For 6 films that contain selenium, the ionisation energy, band gap and electron affinity were computed with PBE0@PBE using GPAW 26.7.0, and the results are collected in the following table. These calculations start from structures relaxed with a different method, PBE.

```
crystal,crystal structure,film,ionisation energy (eV),band gap (eV),electron affinity (eV)
Cd2TeSe(11-20),P3m1,6.8 Å,6.489,3.0,3.4
Zn2SeS(010),Pmc2_1,20.5 Å,6.822,3.3,3.5
Al2SeS(100),Pmn2_1,9.4 Å,5.980,2.4,3.5
MgZnSe2(10-10),P6_3mc,7.2 Å,6.942,3.5,3.5
LiInSe2(010),Pna2_1,8.6 Å,7.065,3.4,3.6
Cs2Se3(100),Cmc2_1,8.1 Å,5.371,2.7,2.7
```

The band gaps roughly follow the ionisation energies, with the larger band gaps found mostly among the crystals of higher ionisation energy. Compare Al2SeS(100) and Cs2Se3(100): the ionisation energy is higher for Al2SeS(100) (5.980 eV against 5.371 eV), whereas the band gap of Al2SeS(100) is smaller (2.4 eV against 2.7 eV). This does not follow the tendency. Of the crystals listed, MgZnSe2(10-10) has the largest band gap, 3.5 eV, and Al2SeS(100) has the smallest band gap, 2.4 eV.